### Computed density of states near the Fermi level and Fermi velocity of crystals of two elements

The following table gives the density of states near the Fermi level and Fermi velocity of 8 crystals of two elements. The values are results of RPBE calculations carried out in Elk 10.4.9. Structural relaxation preceded these calculations and was done with PBEsol. Only the mean atomic mass is not a computed value. It is given by the formula of each crystal.

\begin{tabular}{lrrrr}
\hline
crystal & structure & DOS within 0.2 eV of the Fermi level (states/eV per atom) & mean Fermi velocity (×10⁵ m/s) & mean atomic mass (u) \\
\hline
CeZr & R-3m & 2.28 & 2.8 & 115.7 \\
NbRu & CsCl type & 1.53 & 3.5 & 97.0 \\
WMo2 & I4/mmm & 0.57 & 7.2 & 125.2 \\
Re2Si & I4/mmm & 0.41 & 6.5 & 133.5 \\
AgSn & P4/mmm & 0.36 & 12.0 & 113.3 \\
In2Au & antifluorite & 0.34 & 11.7 & 142.2 \\
ScB2 & P6/mmm & 0.30 & 6.0 & 22.2 \\
ZnAg & CsCl type & 0.24 & 14.2 & 86.6 \\
\hline
\end{tabular}

ZnAg shows the highest Fermi velocity in the table (14.2 ×10⁵ m/s), CeZr the lowest (2.8 ×10⁵ m/s). Sorting the table by density of states near the Fermi level shows the Fermi velocity decreasing for the most part. The tendency fails for WMo2 relative to ScB2: the density of states near the Fermi level is higher for WMo2 (0.57 states/eV per atom, as against 0.30 states/eV per atom), whereas the Fermi velocity is higher (7.2 ×10⁵ m/s, as against 6.0 ×10⁵ m/s).